### Table of elastic constant C33, minimum optical phonon frequency and formation energy for crystals that contain aluminium

Below are 15 crystals that contain aluminium with their elastic constant C33, minimum optical phonon frequency and formation energy, all computed with MACE-MPA-0 using MACE.

```
crystal,structure,C33 (GPa),min. optical phonon at Γ (cm⁻¹),formation energy (eV/atom)
SrNbAl2O6,P4/mmm,336,-306.9,-2.6551
Sc2AlBiO6,R32,165,-201.1,-2.7425
AlRe3,R-3m,509,-39.4,0.0876
Al5InSbN5,P3m1,105,44.4,-0.8844
AlIn2As2P,P3m1,116,49.9,-0.3002
Nb4AlN5,R-3m,366,58.2,-0.9562
RbAlCuN2,P-4m2,81,59.6,-0.1787
AlTlAsP,P3m1,107,63.0,-0.1464
Al4Rh,R-3m,163,74.8,-0.3410
Ti2NbAl3,P-3m1,292,80.3,-0.2672
NbCrAlC,P6_3mc,285,83.1,-0.3433
Sc5Al2N7,I-4m2,148,88.9,-1.5366
La2Al8Fe,P4/mmm,153,89.5,-0.3028
Al3Fe2,I4/mmm,229,170.1,-0.3328
Al3Co2,P-3m1,290,176.8,-0.4602
```

The elastic constant C33 ranges from 81 GPa for RbAlCuN2 to 509 GPa for AlRe3. The table shows no clear relation between elastic constant C33 and formation energy. The 4 crystals that contain niobium have a mean elastic constant C33 of 320 GPa, the others one of 188 GPa. Read negative phonon frequencies in the table as imaginary ones. One of them is enough to show that this form of the structure is not stable.